With r2SCAN in the unnamed plane-wave code, the minimum direct gap and effective electron mass were calculated for 16 crystals of four elements. The table collects the results. The geometries come from an earlier relaxation with PBEsol. Mean atomic masses are derived from the formulas and do not come from the calculations. These results say nothing about whether each crystal can be made. A number of them exist only on paper.

| crystal | minimum direct gap (eV) | mean atomic mass (u) | electron mass (mₑ) |
|---|---|---|---|
| Ge4Sn2Te3Se3 (Cm) | 0.4 | 95.6 | 0.16 |
| Ba2HfPbO6 (I4/m) | 2.8 | 75.6 | 0.39 |
| Ba2ZrPbO6 (I4/m) | 2.7 | 66.9 | 0.38 |
| Ba2CaHf3O9 (Cmmm) | 4.4 | 66.3 | 0.49 |
| BaCaHf2O6 (P4/mmm) | 4.5 | 63.0 | 0.49 |
| LaLuY2O6 (Pm) | 4.6 | 58.8 | 1.18 |
| GaInCdO4 (R3m) | 1.2 | 51.6 | 0.20 |
| Y2ScInN4 (C2/m) | 1.8 | 49.2 | 0.39 |
| HfSiSn2O8 (P3m1) | 3.5 | 47.7 | 0.70 |
| Sc2GaIn2N5 (R3m) | 1.9 | 45.9 | 0.41 |
| Al2GaInS6 (Cm) | 1.5 | 43.1 | 0.58 |
| AlGa2BP4 (P3m1) | 0.9 | 37.6 | 0.23 |
| LaScAl2O6 (P4/nbm) | 3.4 | 33.4 | 0.83 |
| ScAlGaN3 (P3m1) | 3.1 | 30.6 | 0.26 |
| AlGa2BN4 (P3m1) | 3.3 | 29.2 | 0.31 |
| ScAl2GaO6 (Cm) | 4.8 | 26.5 | 0.41 |

At the top end of the minimum direct gap range stands ScAl2GaO6 with 4.8 eV. The bottom end is Ge4Sn2Te3Se3 with 0.4 eV. A larger effective electron mass usually goes with a larger minimum direct gap in this table, with some exceptions. For Al2GaInS6 and AlGa2BN4 the tendency is reversed: effective electron mass 0.58 mₑ against 0.31 mₑ, minimum direct gap 1.5 eV against 3.3 eV, so Al2GaInS6 has the larger effective electron mass but the smaller minimum direct gap. For the crystals that contain oxygen, 9 in number, the mean minimum direct gap is 3.5 eV. The rest come to 1.8 eV.